Band gap, density and volume per atom for a set of crystals that contain silicon

I calculated the band gap, density and volume per atom of 9 crystals that contain silicon with HSE06 in the unnamed plane-wave code, and the results are in the table below.

```
crystal	structure	band gap (eV)	density (g/cm³)	volume per atom (Å³)
TaMoSi2Ge2	Amm2	0.00	9.04	14.65
ThPt2Si2	Fmmm	0.00	12.63	17.83
TaSiC2	P-4m2	0.00	7.88	12.28
SiGe	zinc blende	1.09	3.91	21.38
SiGe3C4	Cm	2.87	5.33	11.44
GeSiC2	Cm	3.04	4.69	11.04
Si3Ge2SnN8	Cc	4.33	4.56	11.96
Si3Ge3N8	Cc	4.92	4.32	11.38
Li6Si2SnF18	P3	8.67	3.25	10.56
```

As a rule, a larger band gap goes with a lower density in this table, with some exceptions. GeSiC2 and SiGe go against this. The band gap of GeSiC2 is larger (3.04 eV against 1.09 eV), but its density is higher than that of SiGe (4.69 g/cm³ against 3.91 g/cm³). If you separate the 6 crystals that contain germanium from the others, the mean density comes to 5.31 g/cm³ for them and 7.92 g/cm³ for the rest. The density ranges from 3.25 g/cm³ for Li6Si2SnF18 to 12.63 g/cm³ for ThPt2Si2.